## Net spin moment per atom and Fermi velocity computed for a set of crystals that contain aluminium

The table lists net spin moment per atom and Fermi velocity for 8 crystals that contain aluminium, calculated with r2SCAN in GPAW. The crystal structures used here had been relaxed beforehand with PBEsol. The mean atomic mass is not a result of the calculations, but follows directly from the chemical formula.

```
crystal    structure  net moment per atom (μB)  mean atomic mass (u)  mean Fermi velocity (×10⁵ m/s)
MnAlCo2      Heusler                     1.022                    50                           1.813
MnAlFe2      Heusler                     1.531                    48                           1.862
TaMn2Al      Heusler                     0.500                    79                           2.496
NbMn2Al      Heusler                     0.920                    57                           2.608
AlCoCuRu       F-43m                     0.507                    63                           2.941
AlNi3     Cu3Au type                     0.223                    51                           3.268
AlCoCuIr       F-43m                     0.355                    85                           3.816
AlNiRhRu       F-43m                     0.504                    72                           4.001
```

There is a general tendency for a larger net spin moment per atom to go with a lower Fermi velocity. The comparison of AlCoCuRu with TaMn2Al runs against the tendency: the net spin moment per atom of AlCoCuRu is larger (0.507 μB against 0.500 μB), whereas its Fermi velocity is higher (2.941 ×10⁵ m/s against 2.496 ×10⁵ m/s).

Of the crystals in the table, 4 contain manganese. Their mean net spin moment per atom is 0.993 μB, against 0.397 μB for the others. Although the net spin moment per atom of TaMn2Al (0.500 μB) is close to that of AlNiRhRu (0.504 μB), the two differ noticeably in Fermi velocity, with 2.496 ×10⁵ m/s against 4.001 ×10⁵ m/s. Of all the entries, MnAlFe2 reaches the largest net spin moment per atom and AlNi3 the smallest, with 1.531 μB and 0.223 μB respectively.